What follows is a table of 10 crystals of space group P4/mmm. The volume per atom and density in it were calculated at the r2SCAN+SOC level with the unnamed code.

```json
[
  {"crystal": "BaCaTi2O6", "volume per atom (Å³)": 12.1, "density (g/cm³)": 5.071},
  {"crystal": "Ga2PN", "volume per atom (Å³)": 13.3, "density (g/cm³)": 5.746},
  {"crystal": "BaHf2PbO6", "volume per atom (Å³)": 14.3, "density (g/cm³)": 9.242},
  {"crystal": "Ti2NiMo", "volume per atom (Å³)": 14.6, "density (g/cm³)": 7.133},
  {"crystal": "Pt3Ru", "volume per atom (Å³)": 14.8, "density (g/cm³)": 19.221},
  {"crystal": "Ti2CuMo", "volume per atom (Å³)": 15.1, "density (g/cm³)": 7.030},
  {"crystal": "VMo7", "volume per atom (Å³)": 15.3, "density (g/cm³)": 9.780},
  {"crystal": "AgPt5", "volume per atom (Å³)": 15.6, "density (g/cm³)": 19.244},
  {"crystal": "AuPt", "volume per atom (Å³)": 16.3, "density (g/cm³)": 20.026},
  {"crystal": "RuPb2", "volume per atom (Å³)": 24.1, "density (g/cm³)": 11.854}
]
```

Looking down the columns, crystals with a larger volume per atom usually also show a higher density. Compare Ti2CuMo with BaHf2PbO6. Although Ti2CuMo has the larger volume per atom, 15.1 Å³ against 14.3 Å³, its density of 7.030 g/cm³ is lower than that of BaHf2PbO6, 9.242 g/cm³. Remember that density is set by mass and volume alone. Dividing the mean atomic mass (u) by the volume per atom (Å³) and multiplying by 1.6605 gives the density in g/cm³.